Table of calculated outward shift of the neighbours, maximum shift of a host atom and defect formation energy: point defects in crystals that contain gallium

For 9 point defects in crystals that contain gallium, the outward shift of the neighbours, maximum shift of a host atom and defect formation energy were calculated with MACE-MPA-0 using MACE, and the results are given in the table.

```json
[
  {"crystal": "Ga7Te10", "crystal structure": "R32", "defect": "Te vacancy (site 2 of 5), cell of 33 atoms", "mean outward shift of neighbours (Å)": -0.28, "max. shift of a host atom (Å)": 0.5, "defect formation energy (eV)": 1.24},
  {"crystal": "GaInAs2", "crystal structure": "P3m1", "defect": "In vacancy (site 1 of 3), cell of 47 atoms", "mean outward shift of neighbours (Å)": -0.35, "max. shift of a host atom (Å)": 0.4, "defect formation energy (eV)": 2.15},
  {"crystal": "Ga2CdGeN4", "crystal structure": "I-4", "defect": "Ge-on-Cd antisite, cell of 32 atoms", "mean outward shift of neighbours (Å)": -0.26, "max. shift of a host atom (Å)": 0.3, "defect formation energy (eV)": 0.58},
  {"crystal": "AlGa3In2P6", "crystal structure": "Cm", "defect": "In vacancy (site 1 of 2), cell of 23 atoms", "mean outward shift of neighbours (Å)": -0.22, "max. shift of a host atom (Å)": 0.2, "defect formation energy (eV)": 2.64},
  {"crystal": "GaIn3P4", "crystal structure": "P-4m2", "defect": "Ga vacancy, +1.6% biaxial strain in the (001) plane, cell of 31 atoms", "mean outward shift of neighbours (Å)": -0.10, "max. shift of a host atom (Å)": 0.1, "defect formation energy (eV)": 2.82},
  {"crystal": "GaIn5N6", "crystal structure": "P3m1", "defect": "N vacancy (site 2 of 6), cell of 35 atoms", "mean outward shift of neighbours (Å)": -0.13, "max. shift of a host atom (Å)": 0.1, "defect formation energy (eV)": 1.14},
  {"crystal": "LuGa3", "crystal structure": "Cu3Au type", "defect": "Lu-on-Ga antisite, cell of 32 atoms", "mean outward shift of neighbours (Å)": 0.05, "max. shift of a host atom (Å)": 0.1, "defect formation energy (eV)": 2.76},
  {"crystal": "GaIn2SbAs2", "crystal structure": "P3m1", "defect": "As-on-Ga antisite, cell of 24 atoms", "mean outward shift of neighbours (Å)": 0.07, "max. shift of a host atom (Å)": 0.1, "defect formation energy (eV)": 1.25},
  {"crystal": "GaNi7P2", "crystal structure": "I4/mmm", "defect": "Ni vacancy (10-fold site), cell of 49 atoms", "mean outward shift of neighbours (Å)": -0.01, "max. shift of a host atom (Å)": 0.0, "defect formation energy (eV)": 0.88}
]
```

- Crystals with a larger maximum shift of a host atom tend to have a smaller outward shift of the neighbours.
- One deviation is seen for the As-on-Ga antisite in GaIn2SbAs2 compared with the Ni vacancy in GaNi7P2: the maximum shift of a host atom is larger for the As-on-Ga antisite in GaIn2SbAs2 (0.1 Å) than for the Ni vacancy in GaNi7P2 (0.0 Å), whereas the outward shift of the neighbours of the As-on-Ga antisite in GaIn2SbAs2 (0.07 Å) is larger than that of the Ni vacancy in GaNi7P2 (-0.01 Å).
- When the table is divided into the 3 crystals that contain phosphorus and the others, mean maximum shifts of a host atom of 0.1 Å and 0.2 Å are found, respectively.
- Values of the maximum shift of a host atom range from 0.0 Å for the Ni vacancy in GaNi7P2 to 0.5 Å for the Te vacancy in Ga7Te10.

The energies reported are those of neutral defects, for which atoms are exchanged with the pure elements.